# Point defects in crystals that contain nitrogen: substitution energy, distance to the site's neighbours and change in volume per atom

For 14 point defects in crystals that contain nitrogen, the substitution energy, distance to the site's neighbours and change in volume per atom were computed at the MACE-MPA-0 level with MACE 0.3.16. The table gives the results.

| crystal | crystal structure | defect | substitution energy (eV) | mean distance to neighbours (Å) | change in volume (%) |
|---|---|---|---|---|---|
| HfN | rock salt | Sn-doped, cell of 32 atoms | 6.36 | 2.2829 | 0.880 |
| Al5InN6 | P31m | Zn-doped, cell of 36 atoms | 3.20 | 2.0673 | 0.505 |
| BN | wurtzite | C-doped, −0.75% biaxial strain in the (0001) plane, cell of 36 atoms | 3.12 | 1.5507 | 0.926 |
| YScGaN3 | P3m1 | C-doped, −3% biaxial strain in the (0001) plane, cell of 24 atoms | 2.83 | 2.2391 | 0.331 |
| Si5GeN8 | Cc | C-doped, cell of 28 atoms | 2.71 | 1.7800 | 1.248 |
| Hf5C2N3 | R-3m | P-doped, cell of 30 atoms | 2.52 | 2.4622 | 3.012 |
| ZrHf2CN2 | P3m1 | Mo-doped, cell of 24 atoms | 2.42 | 2.2943 | -0.970 |
| Si2N2O | Cmc2_1 | Al-doped, cell of 30 atoms | 0.17 | 1.8220 | 0.695 |
| Ti4BS2N | P-3m1 | O-doped, cell of 32 atoms | -1.15 | 2.1968 | 0.493 |
| Al3P2N | C222 | O-doped, cell of 24 atoms | -1.54 | 2.0630 | 0.377 |
| In2PN | P3m1 | O-doped, cell of 36 atoms | -2.67 | 2.3959 | 1.008 |
| InN | wurtzite | O-doped, cell of 36 atoms | -2.74 | 2.2785 | 0.296 |
| GeN2 | Pa-3 | O-doped, cell of 24 atoms | -2.82 | 1.9512 | 1.508 |
| Hf4C3N | R-3m | O-doped, cell of 32 atoms | -3.74 | 2.3492 | -0.848 |

In these data, the substitution energy does not follow the distance to the site's neighbours in any clear way. With distances to the site's neighbours of 2.2943 Å and 2.2785 Å, Mo-doped ZrHf2CN2 and O-doped InN are close in distance to the site's neighbours. Their substitution energies differ clearly, at 2.42 eV and -2.74 eV. At the top of the substitution energy range stands Sn-doped HfN with 6.36 eV. At the bottom stands O-doped Hf4C3N with -3.74 eV. Each defect is neutral, and its energy assumes atoms are exchanged with the pure elements.